I calculated the volume per atom, maximum zone-centre phonon frequency without LO shift and minimum optical phonon frequency of 11 crystals of space group P4/nmm with r2SCAN+rVV10 in the unnamed plane-wave code and list the results in the table below. I list the mean atomic mass for reference. It follows from the chemical formula rather than from the calculations.

<table>
<tr><th>crystal</th><th>volume per atom (Å³)</th><th>max. phonon at Γ, no LO shift (cm⁻¹)</th><th>mean atomic mass (u)</th><th>min. optical phonon at Γ (cm⁻¹)</th></tr>
<tr><td>ZnO</td><td>13.120</td><td>591.60</td><td>41</td><td>-209.0</td></tr>
<tr><td>PbSO</td><td>17.254</td><td>522.92</td><td>85</td><td>-104.1</td></tr>
<tr><td>LaBiS2O</td><td>22.706</td><td>504.61</td><td>86</td><td>-78.8</td></tr>
<tr><td>FeS</td><td>15.771</td><td>423.96</td><td>44</td><td>261.3</td></tr>
<tr><td>PbO</td><td>19.831</td><td>420.91</td><td>112</td><td>86.0</td></tr>
<tr><td>TiAg</td><td>16.894</td><td>306.83</td><td>78</td><td>96.8</td></tr>
<tr><td>Cd2SeS</td><td>21.334</td><td>267.01</td><td>84</td><td>43.1</td></tr>
<tr><td>ZrGeTe</td><td>21.635</td><td>239.19</td><td>97</td><td>89.9</td></tr>
<tr><td>NaAgSe</td><td>21.227</td><td>179.20</td><td>70</td><td>52.7</td></tr>
<tr><td>PbS</td><td>25.864</td><td>175.17</td><td>120</td><td>57.6</td></tr>
<tr><td>PbSe</td><td>28.368</td><td>112.47</td><td>143</td><td>49.7</td></tr>
</table>

A larger volume per atom mostly goes along with a higher mean atomic mass in this set. Compare LaBiS2O and PbO. The volume per atom of LaBiS2O is larger (22.706 Å³ against 19.831 Å³), but its mean atomic mass is lower (86 u against 112 u), contrary to the tendency. I find another exception in NaAgSe and PbSO. With 21.227 Å³ against 17.254 Å³, NaAgSe has the larger volume per atom, but its mean atomic mass is lower than that of PbSO, at 70 u compared with 85 u. I find the largest volume per atom for PbSe and the smallest for ZnO, at 28.368 Å³ and 13.120 Å³ respectively.

In the phonon frequencies I list in this table, a negative value stands for an imaginary frequency, which indicates that the structure is not stable in this form.